Calculations with PET-OMat-S in UPET gave the maximum shift of a host atom and outward shift of the neighbours of 9 point defects in crystals that contain iridium, which are listed in the table.

| crystal | crystal structure | defect | max. shift of a host atom (Å) | mean outward shift of neighbours (Å) |
|---|---|---|---|---|
| Ir | fcc | Ir vacancy, cell of 26 atoms | 0.03 | -0.033 |
| Mn3Ir | P6_3/mmc | Mn-on-Ir antisite, cell of 24 atoms | 0.05 | -0.034 |
| IrRuW2O8 | Cmm2 | Ru-on-W antisite (site 2 of 2), cell of 24 atoms | 0.06 | 0.019 |
| Al4CuIr | I422 | Ir-on-Cu antisite, cell of 24 atoms | 0.12 | 0.001 |
| AlIr | CsCl type | Ir vacancy, cell of 31 atoms | 0.13 | -0.126 |
| In2Ir | antifluorite | Ir-on-In antisite, cell of 24 atoms | 0.15 | -0.149 |
| TiIr2RuO8 | Pmmm | Ir vacancy (site 1 of 2), cell of 23 atoms | 0.20 | 0.132 |
| TiIrSi2 | Pmc2_1 | Ti vacancy, cell of 31 atoms | 0.21 | -0.111 |
| IrTeSe | R3 | Se vacancy (site 2 of 2), cell of 23 atoms | 0.36 | 0.016 |

Knowing the maximum shift of a host atom of a crystal here gave no clear indication of its outward shift of the neighbours. Of all entries, the Se vacancy in IrTeSe had the largest maximum shift of a host atom, at 0.36 Å, and the Ir vacancy in Ir the smallest, at 0.03 Å.